### A table of crystals of two elements and their density and volume per atom

This table collects 10 crystals of two elements together with their density and volume per atom. The values come from calculations with LDA-PW92, run in ABACUS. One column is different from the rest: the mean atomic mass follows from the formula and is not a calculated result.

| crystal | structure | density (g/cm³) | volume per atom (Å³) | mean atomic mass (u) |
|---|---|---|---|---|
| PbTe | rock salt | 8.6 | 32.51 | 167 |
| HgS | zinc blende | 7.9 | 24.49 | 116 |
| FeO | rock salt | 6.5 | 9.23 | 36 |
| GaN | wurtzite | 6.3 | 11.04 | 42 |
| GaSb | zinc blende | 5.8 | 27.60 | 96 |
| CdS | zinc blende | 5.0 | 23.93 | 72 |
| ZrS2 | CdI2 type | 4.1 | 21.17 | 52 |
| BN | zinc blende | 3.6 | 5.74 | 12 |
| SiC | zinc blende | 3.3 | 10.11 | 20 |
| KCl | rock salt | 2.2 | 28.01 | 37 |

Crystals with a higher mean atomic mass mostly have a higher density as well. The trend is not followed by CdS and FeO. The mean atomic mass of CdS is higher (72 u, against 36 u for FeO), while the density of CdS, at 5.0 g/cm³, is lower than the 6.5 g/cm³ of FeO. Why is CdS the less dense of the two, even though its atoms are heavier? Each atom takes up more room: 23.93 Å³ against 9.23 Å³ for FeO. Density is the mean atomic mass divided by the volume per atom, so the extra room more than makes up for the extra mass.